**Volume per atom and density across crystals of the Cu3Au type that contain silicon**

The table lists the volume per atom and density of 12 crystals of the Cu3Au type that contain silicon, which we calculate with PBE in VASP 6.6.1. Unlike the other columns, the mean atomic mass comes directly from the formula rather than from the calculations.

| crystal | volume per atom (Å³) | mean atomic mass (u) | density (g/cm³) |
|---|---|---|---|
| W3Si | 15.4 | 144.9 | 15.7 |
| Cs3Si | 53.9 | 106.7 | 3.3 |
| HfSi3 | 15.7 | 65.7 | 7.0 |
| PrSi3 | 19.5 | 56.3 | 4.8 |
| NbSi3 | 14.7 | 44.3 | 5.0 |
| Si3Br | 18.8 | 41.0 | 3.6 |
| Ca3Si | 28.2 | 37.1 | 2.2 |
| CuSi3 | 14.0 | 37.0 | 4.4 |
| NiSi3 | 13.1 | 35.7 | 4.5 |
| Si3N | 12.6 | 24.6 | 3.2 |
| Si3C | 12.4 | 24.1 | 3.2 |
| BeSi3 | 12.8 | 23.3 | 3.0 |

Of all crystals listed, Cs3Si shows the largest volume per atom, at 53.9 Å³, while Si3C shows the smallest, at 12.4 Å³. The data show a broad trend in which the mean atomic mass is higher where the volume per atom is larger. The tendency does not hold for Ca3Si and W3Si. With a volume per atom of 28.2 Å³, Ca3Si exceeds W3Si (15.4 Å³) in this respect, but its mean atomic mass of 37.1 u is lower than that of W3Si, which is 144.9 u. The mean atomic mass separates W3Si (144.9 u) clearly from HfSi3 (65.7 u), even though their values of volume per atom are nearly equal at 15.4 Å³ and 15.7 Å³.